Table of mean nearest-neighbour distance, density and formation energy for crystals that contain lithium

The table holds calculated mean nearest-neighbour distance, density and formation energy. It covers 12 crystals that contain lithium. The method is SevenNet-0, and the program is SevenNet. Mean atomic masses were not calculated by the method. They are taken from the formula.

| crystal | structure | mean nearest-neighbour distance (Å) | density (g/cm³) | mean atomic mass (u) | formation energy (eV/atom) |
|---|---|---|---|---|---|
| Ba2Ca2Li3MgZn4 | Pm | 3.0142 | 3.47 | 55.1 | -0.146 |
| Li3In2 | R-3m | 2.8489 | 4.35 | 50.1 | -0.293 |
| Cs3RbLi2In2Cl12 | R3m | 2.7861 | 3.27 | 57.7 | -1.730 |
| LiNbS2 | P-6m2 | 2.5086 | 4.24 | 41.0 | -1.031 |
| LiGaSe2 | I-42d | 2.4809 | 4.02 | 58.7 | -0.916 |
| Li2GeS3 | Cc | 2.2820 | 2.41 | 30.4 | -0.900 |
| Li2ZrO3 | C2/c | 2.1040 | 4.04 | 25.5 | -2.713 |
| Li3TaO4 | I4/mmm | 2.0203 | 5.92 | 33.2 | -2.477 |
| Li4TaNb2BiO12 | C2 | 2.0154 | 5.11 | 39.8 | -2.189 |
| LiTaO3 | C2/m | 2.0099 | 6.34 | 47.2 | -2.690 |
| Li2Cu2TeO6 | C2/m | 1.9873 | 4.84 | 33.1 | -1.189 |
| LiSc2NbO6 | Pm | 1.9804 | 3.35 | 28.6 | -2.957 |

Crystals with a higher formation energy mostly have a larger mean nearest-neighbour distance as well. Compare Li2Cu2TeO6 with Li2ZrO3. The formation energy of Li2Cu2TeO6, -1.189 eV/atom, is higher than the -2.713 eV/atom of Li2ZrO3. The mean nearest-neighbour distance of Li2Cu2TeO6, 1.9873 Å, is smaller than the 2.1040 Å of Li2ZrO3. This goes against the tendency. The mean nearest-neighbour distance ranges from 1.9804 Å for LiSc2NbO6 to 3.0142 Å for Ba2Ca2Li3MgZn4.